Below are the effective electron mass and lattice parameter b of 7 crystals of space group P1 that contain oxygen. They were calculated, not measured. The method was PBE, and the program was SIESTA 5.4.2.

```
crystal	electron mass (mₑ)	b (Å)
SiGeC2O8	1.42	6.26
Na4MgZnSi2O8	0.42	5.55
YInSiGeO7	0.39	5.63
Zn4AsPH2O10	0.39	5.80
CaMgGe4O10	0.31	5.63
BaSr3In4O10	0.28	6.20
Ba3SrIn4O10	0.24	6.24
```

The largest lattice parameter b in the table belongs to SiGeC2O8, with 6.26 Å. The smallest belongs to Na4MgZnSi2O8, with 5.55 Å. Sorting the crystals by effective electron mass does not put them in any clear order of lattice parameter b.

Limitation: the calculations say nothing about whether the crystals can be made. Some exist only on paper.